## Table of density of states near the Fermi level and maximum atomic spin moment for point defects in crystals that contain copper

This table holds calculated density of states near the Fermi level and maximum atomic spin moment for 10 point defects in crystals that contain copper. The method is r2SCAN, the program VASP. All structures had first been relaxed, using PBEsol.

```
crystal     crystal structure                        defect  DOS within 0.4 eV of the Fermi level (states/eV per atom)  max. spin moment of an atom (μB)
BaYFeCuO5                P4mm                         20% N                                                      0.191                              3.08
Co2Cu                   P-3m1    Ni-doped, cell of 27 atoms                                                      0.660                              1.84
SrTiCuH6                F-43m  Cu vacancy, cell of 35 atoms                                                      0.516                              0.60
BaCu3O4                  Cmmm    Au-doped, cell of 32 atoms                                                      0.172                              0.56
Cu3Pt              Cu3Au type                      11.1% Fe                                                      0.443                              3.20
Cr4FeCuS8               F-43m                       12.5% P                                                      0.370                              3.28
Co3Ni4Cu                 P3m1                        25% Pd                                                      0.969                              2.00
Al2CuO4                spinel     N-doped, cell of 28 atoms                                                      0.336                              0.78
MnCu2SnS4               I-42m                        25% Pd                                                      0.252                              4.09
Cr4InCuSe8              F-43m    Cl-doped, cell of 28 atoms                                                      0.219                              3.27
```

The highest density of states near the Fermi level in the table belongs to Co3Ni4Cu with 25% Pd, 0.969 states/eV per atom, the lowest to Au-doped BaCu3O4, 0.172 states/eV per atom. Here the maximum atomic spin moment says little about the density of states near the Fermi level. Averaged over the 3 crystals that contain oxygen, the density of states near the Fermi level is 0.233 states/eV per atom, against 0.490 states/eV per atom for the others.